### Computed minimum direct gaps of crystals of space group P-4m2

Calculations with PySCF 2.15.1 at the PBE level supply the minimum direct gaps of the 9 crystals of space group P-4m2 assembled in the table. The structures had been optimised beforehand with PBEsol, a different method from that of the present calculations. Unlike the other entries, the mean atomic mass is taken from the formula rather than from the calculations.

```
crystal   minimum direct gap (eV)  mean atomic mass (u)
ZrTiO4                       2.41                  33.8
HfSiO4                       2.35                  45.1
MgZnSe2                      1.82                  61.9
Si7Ge                        0.72                  33.7
MgZnO2                       1.89                  30.4
RbTiCuN2                     1.25                  45.0
MgZnTe2                      1.64                  86.2
HfSnO4                       2.01                  60.2
MgZnS2                       2.63                  38.5
```

Within this table, the minimum direct gap and the mean atomic mass show no clear relation to each other. Replacing one element by the next heavier member of its group, as in MgZnO2 1.89 eV, MgZnS2 2.63 eV, MgZnSe2 1.82 eV, MgZnTe2 1.64 eV, does not shift the minimum direct gap consistently in one direction.